This table gathers 11 crystals of four elements and gives the density and net spin moment per atom of each, as PBEsol predicts them in VASP.

```
crystal,structure,density (g/cm³),net moment per atom (μB)
NbIr2MoSi2,Pmc2_1,12.2,0.07
FeNiCu5Pt,Amm2,11.0,0.45
CoNi2Cu2Rh,Pmm2,9.9,0.60
Mn2CoNi12Pd,I4/mmm,9.3,0.95
MnNiBi2O6,R3,9.1,0.50
AlInFe2Co4,P4/nmm,8.5,1.25
Nd2CrFeO6,P4/mmm,7.6,1.16
Al4CoNi2Rh,Imma,6.7,0.06
HfTi2VO8,Cmmm,5.9,0.08
CaCrMoO6,P312,4.3,0.22
K2NaCoF6,F-43m,2.8,0.40
```

No crystal here has a net spin moment per atom above that of AlInFe2Co4, 1.25 μB, and none falls below that of Al4CoNi2Rh, 0.06 μB. This set of crystals reveals no clear connection between the net spin moment per atom and the density. The mean net spin moment per atom reaches 0.95 μB in the 3 crystals that contain iron and 0.36 μB in the remaining crystals.